Using VASP and SCAN, we obtained the density and mean nearest-neighbour distance of 16 crystals of three elements, listed in the table that follows. The mean atomic mass is not produced by the calculations but is fixed by the formula.

| crystal | structure | mean atomic mass (u) | density (g/cm³) | mean nearest-neighbour distance (Å) |
|---|---|---|---|---|
| MgSiN2 | P3m1 | 20 | 3.10 | 1.78 |
| Al3GaP4 | Pm | 34 | 2.79 | 2.36 |
| Si2GeC | P3m1 | 35 | 3.83 | 2.05 |
| MgZn3O4 | Pmm2 | 36 | 5.01 | 1.96 |
| ScGaN2 | R-3m | 36 | 5.71 | 2.17 |
| VMoN2 | Pmm2 | 44 | 7.82 | 2.11 |
| Y2CdS4 | spinel | 60 | 3.93 | 2.61 |
| LiTlO2 | I4_1/amd | 61 | 8.53 | 2.25 |
| TaAl2Cu | P4/mmm | 75 | 8.58 | 2.71 |
| HfTaAl4 | F-43m | 78 | 8.04 | 2.72 |
| NiPdGe | P4/nmm | 79 | 9.87 | 2.38 |
| In3As2N | Immm | 85 | 7.25 | 2.54 |
| SrPd2Ge2 | I4/mmm | 89 | 7.53 | 2.67 |
| Hf5C2N3 | R-3m | 96 | 13.56 | 2.26 |
| CsCdBr3 | cubic perovskite | 97 | 4.76 | 2.99 |
| CsAu3Te2 | P-3m1 | 163 | 7.74 | 2.82 |

Broadly, where the mean atomic mass is higher, the mean nearest-neighbour distance is larger too. Hf5C2N3 and TaAl2Cu run against this pattern. Hf5C2N3 has the higher mean atomic mass (96 u vs. 75 u), and still its mean nearest-neighbour distance, 2.26 Å, is smaller than the 2.71 Å found for TaAl2Cu. For Hf5C2N3 and CsCdBr3 the mean atomic mass is nearly the same, 96 u and 97 u, whereas the mean nearest-neighbour distance differs clearly: 2.26 Å for Hf5C2N3 and 2.99 Å for CsCdBr3.